**A table of point defects in crystals that contain germanium with defect formation energy and outward shift of the neighbours**

The defect formation energy and outward shift of the neighbours below are computed values. We got them with PET-OMat-S in UPET 0.3.1, for 16 point defects in crystals that contain germanium.

```
crystal     crystal structure                                                      defect  defect formation energy (eV)  mean outward shift of neighbours (Å)
Si3Ge3N8                 Imm2                   N vacancy (site 4 of 4), cell of 27 atoms                          3.44                                 0.032
Si5Ge3                   C2/c                  Si vacancy (site 2 of 3), cell of 31 atoms                          2.98                                -0.263
Rh6GePb                 P-6m2                  Rh vacancy (site 1 of 2), cell of 23 atoms                          0.83                                -0.028
SiGe5N8                    Cc           Si-on-Ge antisite (site 1 of 5), cell of 28 atoms                         -2.29                                -0.087
Si2Ge3SnN8                 Pm           Sn-on-Ge antisite (site 3 of 3), cell of 28 atoms                          1.42                                 0.145
Ge5SnN8                    Pm                  Ge vacancy (site 4 of 5), cell of 27 atoms                          8.67                                 0.076
Si4Ge3C                   R3m                  Si vacancy (site 3 of 4), cell of 31 atoms                          1.35                                 0.223
Si5Ge2                     Cm                 Si vacancy (site 8 of 10), cell of 27 atoms                          3.19                                -0.303
TiPdGe                  P-62m        Ge vacancy (next to 6 Pd and 3 Ti), cell of 26 atoms                          1.25                                -0.201
SiGe2C                   P3m1  Si-on-Ge antisite (next to 3 C and 1 Si), cell of 36 atoms                         -0.38                                -0.093
Nb5Ge3                 I4/mcm                  Nb vacancy (4-fold site), cell of 31 atoms                          1.54                                -0.206
Si7Ge5                   P3m1                  Si vacancy (site 4 of 7), cell of 47 atoms                          3.20                                -0.111
SiGe                 wurtzite                                Si vacancy, cell of 35 atoms                          2.64                                -0.176
Li2AuGe                 F-43m                                Au vacancy, cell of 31 atoms                          1.63                                -0.091
Hf3Ge3N8                   R3         N vacancy (next to 1 Ge and 2 Hf), cell of 27 atoms                          2.52                                -0.141
SnGeSiC                   R3m                         Sn-on-Si antisite, cell of 28 atoms                          1.25                                 0.171
```

What about the defect formation energy and the outward shift of the neighbours? In this table I don't see a clear link between them. Split the table. The 3 crystals that contain tin have a mean outward shift of the neighbours of 0.131 Å. The others have -0.111 Å. These are neutral defects. Any atom added or removed comes from or goes to the pure element.